The table below lists the mean nearest-neighbour distance and density of 14 crystals that contain gallium, as calculated with PBEsol in VASP 6.6.1. The mean atomic mass listed in the table is not a result of the calculations but follows directly from the chemical formula.

\begin{tabular}{lrrrr}
\hline
crystal & structure & mean atomic mass (u) & mean nearest-neighbour distance (Å) & density (g/cm³) \\
\hline
GaAsO4 & P3\_121 & 35 & 1.7286 & 4.169 \\
Al2GaInSe6 & P1 & 71 & 2.3966 & 4.627 \\
ScGa2BN4 & P3m1 & 31 & 1.8155 & 4.852 \\
Ga3As2P & Imm2 & 65 & 2.3877 & 4.959 \\
Ga3InAs4 & Pmm2 & 78 & 2.4727 & 5.400 \\
AlGaIn4Sb4As2 & Cm & 99 & 2.6130 & 5.436 \\
Ga5InAs5N & P3m1 & 71 & 2.3669 & 5.447 \\
Ga4CdSb4Se & R3m & 96 & 2.6068 & 5.577 \\
Ti2GaCuSe6 & R3 & 70 & 2.4971 & 5.828 \\
Ga2In2Te3Se & Fmm2 & 104 & 2.7336 & 6.243 \\
Y3ScGaInN6 & Cm & 48 & 2.2729 & 6.341 \\
Mn3GaCo3Si & P4mm & 55 & 2.3929 & 8.285 \\
GaHgTe2 & R-3m & 131 & 2.9114 & 8.489 \\
Ga4Pt & Ccce & 95 & 2.5633 & 9.039 \\
\hline
\end{tabular}

The table shows a tendency for mean atomic mass and mean nearest-neighbour distance to increase together, though not without exceptions. Ga5InAs5N and Mn3GaCo3Si form an exception: the higher mean atomic mass belongs to Ga5InAs5N (71 u, compared with 55 u), whereas its mean nearest-neighbour distance (2.3669 Å) is smaller than that of Mn3GaCo3Si (2.3929 Å). Among all entries, the mean nearest-neighbour distance is largest for GaHgTe2, with 2.9114 Å, and smallest for GaAsO4, with 1.7286 Å.